### Table of maximum gap near the Fermi level, change in volume per atom and substitution energy for sulfur-doped crystals that contain germanium

This update covers 6 sulfur-doped crystals that contain germanium, with the maximum gap near the Fermi level, change in volume per atom and substitution energy of each calculated with PBEsol in GPAW 26.7.0.

```
crystal     crystal structure                                                              defect  max. gap near the Fermi level (eV)  change in volume (%)  substitution energy (eV)
SiGe5N8                    Pm                                           S-doped, cell of 28 atoms                                1.63                 5.644                     3.111
Ge3N4                   I-43d                                           S-doped, cell of 28 atoms                                1.11                 5.195                     2.512
Si2GeN4                  Imma                                           S-doped, cell of 28 atoms                                1.02                 4.967                     3.451
Sr3Ge2As4              P2_1/c                                           S-doped, cell of 36 atoms                                0.59                -0.769                    -0.980
Ge2SnTe2Se               P3m1                                           S-doped, cell of 24 atoms                                0.31                -0.760                    -0.004
SiGe                    I-4m2  S-doped, −0.8% biaxial strain in the (001) plane, cell of 30 atoms                                0.30                 0.368                     1.056
```

The change in volume per atom is largest for S-doped SiGe5N8 and smallest for S-doped Sr3Ge2As4, with values of 5.644 % and -0.769 %. Where the substitution energy is higher, the change in volume per atom is usually larger too. The trend does not hold for S-doped Si2GeN4 compared with S-doped SiGe5N8. With 3.451 eV against 3.111 eV, S-doped Si2GeN4 has the higher substitution energy, but its change in volume per atom of 4.967 % is smaller than that of S-doped SiGe5N8, which is 5.644 %.

For these defects, which are neutral, the energies assume atoms are exchanged with the pure elements.